## Crystals that contain titanium: density, maximum zone-centre phonon frequency without LO shift, formation energy and minimum optical phonon frequency

Each row is one of 12 crystals that contain titanium. The columns give density, maximum zone-centre phonon frequency without LO shift, formation energy and minimum optical phonon frequency. Every value was calculated with r2SCAN+D3(BJ), using the unnamed code.

<table>
<tr><th>crystal</th><th>density (g/cm³)</th><th>max. phonon at Γ, no LO shift (cm⁻¹)</th><th>formation energy (eV/atom)</th><th>min. optical phonon at Γ (cm⁻¹)</th></tr>
<tr><td>HfTiO6 (Pm)</td><td>6.235</td><td>997.58</td><td>-2.4584</td><td>140.8</td></tr>
<tr><td>Ba2TiSiO6 (Fm-3m)</td><td>6.382</td><td>724.22</td><td>-3.1895</td><td>128.5</td></tr>
<tr><td>TiZnF6 (R-3)</td><td>3.798</td><td>653.96</td><td>-3.2777</td><td>119.8</td></tr>
<tr><td>Ti3SeS5 (R3)</td><td>3.611</td><td>373.23</td><td>-1.5422</td><td>98.9</td></tr>
<tr><td>CdTiO3 (R3c)</td><td>6.195</td><td>800.45</td><td>-2.5466</td><td>98.2</td></tr>
<tr><td>Ti3Te5Se (R3)</td><td>6.038</td><td>277.58</td><td>-0.9047</td><td>90.0</td></tr>
<tr><td>Ti2AlCuO6 (R3)</td><td>4.843</td><td>735.84</td><td>-2.8415</td><td>89.8</td></tr>
<tr><td>TiO2 (rutile)</td><td>4.283</td><td>821.42</td><td>-3.3382</td><td>88.0</td></tr>
<tr><td>HfTiS6 (Pm)</td><td>4.471</td><td>576.30</td><td>-1.3562</td><td>76.7</td></tr>
<tr><td>ZrTiS6 (Pm)</td><td>3.500</td><td>576.10</td><td>-1.3741</td><td>67.4</td></tr>
<tr><td>ZrTiSe2S2 (P3m1)</td><td>4.474</td><td>346.21</td><td>-1.5613</td><td>29.3</td></tr>
<tr><td>SrTiO3 (R3c)</td><td>5.153</td><td>847.21</td><td>-3.5093</td><td>23.0</td></tr>
</table>

- The formation energy spans from -3.5093 eV/atom for SrTiO3 to -0.9047 eV/atom for Ti3Te5Se.
- Sorting by formation energy roughly reverses the order by maximum zone-centre phonon frequency without LO shift. The crystals with a higher formation energy mostly show a lower maximum zone-centre phonon frequency without LO shift.
- HfTiO6 goes against this trend. Its formation energy is higher than that of TiZnF6, -2.4584 eV/atom against -3.2777 eV/atom. Yet its maximum zone-centre phonon frequency without LO shift is higher, 997.58 cm⁻¹ against 653.96 cm⁻¹.
- The 3 crystals that contain selenium have a mean formation energy of -1.3361 eV/atom. The others average -2.6546 eV/atom.